# Lattice parameter c, mean nearest-neighbour distance and formation energy: calculated values for crystals with the wurtzite structure

This table gives calculated values of the lattice parameter c, mean nearest-neighbour distance and formation energy for 8 crystals with the wurtzite structure, obtained with PBE+D3 in SIESTA.

```json
[
  {"crystal": "GaAs", "c (Å)": 6.668, "mean nearest-neighbour distance (Å)": 2.48, "formation energy (eV/atom)": -0.365},
  {"crystal": "GaN", "c (Å)": 5.239, "mean nearest-neighbour distance (Å)": 1.96, "formation energy (eV/atom)": -0.671},
  {"crystal": "BeTe", "c (Å)": 6.552, "mean nearest-neighbour distance (Å)": 2.44, "formation energy (eV/atom)": -0.200},
  {"crystal": "ZnTe", "c (Å)": 7.143, "mean nearest-neighbour distance (Å)": 2.67, "formation energy (eV/atom)": -0.297},
  {"crystal": "GaP", "c (Å)": 6.403, "mean nearest-neighbour distance (Å)": 2.38, "formation energy (eV/atom)": -0.429},
  {"crystal": "BeO", "c (Å)": 4.374, "mean nearest-neighbour distance (Å)": 1.65, "formation energy (eV/atom)": -2.790},
  {"crystal": "GaSb", "c (Å)": 7.199, "mean nearest-neighbour distance (Å)": 2.68, "formation energy (eV/atom)": -0.161},
  {"crystal": "ZnO", "c (Å)": 5.257, "mean nearest-neighbour distance (Å)": 2.00, "formation energy (eV/atom)": -1.488}
]
```

In most of the table, where the lattice parameter c is larger, the formation energy is higher as well. GaAs and BeTe run against this tendency. Although the lattice parameter c of GaAs is larger, 6.668 Å as against 6.552 Å, its formation energy (-0.365 eV/atom) is lower than that of BeTe (-0.200 eV/atom).